Calculations with rev-vdW-DF2 in Quantum ESPRESSO 7.5 provided the densities of states near the Fermi level of the 16 crystals that contain molybdenum in the table. The column of mean atomic masses follows from the formulas and requires no calculation of the crystals.

```
crystal     structure  DOS within 0.2 eV of the Fermi level (states/eV per atom)  mean atomic mass (u)
ZrMoTe2SeS       P3m1                                                       0.52                 92.23
CrMoO6           Amm2                                                       0.13                 30.49
TiMoSnS6           Cm                                                       0.47                 50.54
PtMoTe4          P2/m                                                       0.68                133.57
PtMoTeSe3        P3m1                                                       0.58                109.26
PtMoTe2Se2         Pm                                                       0.68                117.36
TaMoS4          P-6m2                                                       0.40                 67.52
TaMoTe2Se2       P3m1                                                       0.52                115.01
TaMoSe2S2       P-6m2                                                       0.50                 83.16
PtMoSnS6         P3m1                                                       0.17                 66.90
MoSnSe4         P-6m2                                                       0.33                 88.42
ReMoS4            R3m                                                       0.67                 68.40
MoAsBr          P-6m2                                                       0.95                 83.59
NbMoSe2S2       P-6m2                                                       0.51                 68.49
HfNbMoSe6        P3m1                                                       0.45                 93.46
MoS2        CdI2 type                                                       0.42                 53.36
```

Crystals with a higher density of states near the Fermi level tend to have a higher mean atomic mass, although not without exception. ReMoS4 and HfNbMoSe6 do not follow this trend. ReMoS4 has the higher density of states near the Fermi level (0.67 states/eV per atom against 0.45 states/eV per atom), but its mean atomic mass is lower (68.40 u against 93.46 u). A further exception is MoAsBr: its density of states near the Fermi level of 0.95 states/eV per atom is higher than that of TaMoTe2Se2 (0.52 states/eV per atom), yet its mean atomic mass of 83.59 u is lower than that of TaMoTe2Se2 (115.01 u). PtMoTe2Se2 and ReMoS4 have nearly the same density of states near the Fermi level (0.68 states/eV per atom and 0.67 states/eV per atom) but clearly different values of mean atomic mass (117.36 u and 68.40 u). A mean density of states near the Fermi level of 0.32 states/eV per atom is found for the 3 crystals that contain tin, and one of 0.54 states/eV per atom for the rest.